Calculations with PBE in VASP gave the density of states near the Fermi level and formation energy listed here for 18 crystals that contain lithium.

```
crystal             DOS within 0.2 eV of the Fermi level (states/eV per atom)  formation energy (eV/atom)
Ca2LiGaO4 (P4/mmm)                                                       0.20                       −2.08
Li2NiAuO4 (I-4m2)                                                        0.29                       −0.95
LiOsGe2O6 (Fm-3m)                                                        0.31                       −0.88
Li2HfCoP2 (P-4m2)                                                        0.34                       −0.71
Li2NbBiS6 (R3)                                                           0.64                       −0.59
CaLi4LaGe4 (C2/m)                                                        0.31                       −0.54
LiSn (P2/m)                                                              0.29                       −0.34
Li4Cd2SnPb (R-3m)                                                        0.33                       −0.31
LiPtRhBi (F-43m)                                                         0.90                       −0.23
LiZn (Fd-3m)                                                             0.32                       −0.22
Li3Al2 (R-3m)                                                            0.20                       −0.20
Li2AlIn (Heusler)                                                        0.30                       −0.18
LiFeSi2 (Cmcm)                                                           0.53                       −0.15
LiCuSn2 (P-3m1)                                                          0.35                       −0.13
Li2Ag5 (C2/m)                                                            0.29                       −0.11
LiZn2Tl (I4/mmm)                                                         0.32                       −0.02
LiAgB2C2 (P-3m1)                                                         0.09                       −0.01
LiCu2 (I4/mmm)                                                           0.31                        0.00
```

The density of states near the Fermi level and the formation energy did not appear to be related in any clear way here.